The volume per atom, density of states near the Fermi level and formation energy of crystals of space group R-3m that contain nitrogen

The table below lists the volume per atom, density of states near the Fermi level and formation energy of 16 crystals of space group R-3m that contain nitrogen. I calculated all values with PBEsol in VASP.

| crystal | volume per atom (Å³) | DOS within 0.2 eV of the Fermi level (states/eV per atom) | formation energy (eV/atom) |
|---|---|---|---|
| CdSiN2 | 15.144 | 0.206 | 0.3934 |
| Hf2CN | 11.788 | 0.221 | -1.5660 |
| ScHfN2 | 11.237 | 0.222 | -2.1176 |
| Hf4CN3 | 11.557 | 0.266 | -1.7733 |
| Zr2Hf2CN3 | 11.801 | 0.289 | -1.7650 |
| ScTiN2 | 10.116 | 0.315 | -2.0362 |
| Zr3TiN4 | 11.197 | 0.329 | -1.9321 |
| ZrHf2TaN4 | 11.216 | 0.350 | -1.7641 |
| Zr2Nb2C3N | 11.695 | 0.352 | -0.9349 |
| Zr3Nb2N5 | 11.250 | 0.372 | -1.6637 |
| ZrTaNb2N4 | 10.800 | 0.394 | -1.3774 |
| Ti2NO | 9.503 | 0.404 | -2.3238 |
| Ti4MoN5 | 9.402 | 0.420 | -1.6375 |
| Zr4VN5 | 11.138 | 0.451 | -1.7715 |
| TiNb3N4 | 10.201 | 0.469 | -1.4006 |
| ZrV4N5 | 9.105 | 0.701 | -1.2908 |

Knowing the volume per atom of a crystal in this table tells me little about its formation energy. The highest formation energy in the table belongs to CdSiN2, at 0.3934 eV/atom, and the lowest to Ti2NO, at -2.3238 eV/atom.